# Computed density of states near the Fermi level and Fermi velocity, crystals that contain selenium

The table lists the density of states near the Fermi level and Fermi velocity of 8 crystals that contain selenium, calculated with LDA in GPAW 26.7.0. Structures: relaxed in advance with r2SCAN, not with the method used for these values. The column for mean atomic mass follows directly from each formula and involves no calculation of the crystal.

```
crystal             mean atomic mass (u)  DOS within 0.2 eV of the Fermi level (states/eV per atom)  mean Fermi velocity (×10⁵ m/s)
ZnCuSe2 (R3m)                       71.7                                                      0.490                             4.5
CdPbSeS (P4/mmm)                   107.7                                                      0.168                             6.5
NiSe (NiAs type)                    68.8                                                      0.629                             4.4
ZnSe (NiAs type)                    72.2                                                      0.177                             3.5
TlAuSe2 (I-4m2)                    139.8                                                      0.757                             4.0
PdSe (zinc blende)                  92.7                                                      0.907                             6.2
HgPbSeS (P4/mmm)                   129.7                                                      0.245                             6.8
PtPbTeSe (P4/mmm)                  152.2                                                      0.441                             9.1
```

The extremes of density of states near the Fermi level are 0.907 states/eV per atom for PdSe and 0.168 states/eV per atom for CdPbSeS. Sorting by density of states near the Fermi level gives no clear ordering of the Fermi velocity. Averaged over the 3 crystals that contain lead, the density of states near the Fermi level is 0.285 states/eV per atom. Over the remaining crystals it is 0.592 states/eV per atom.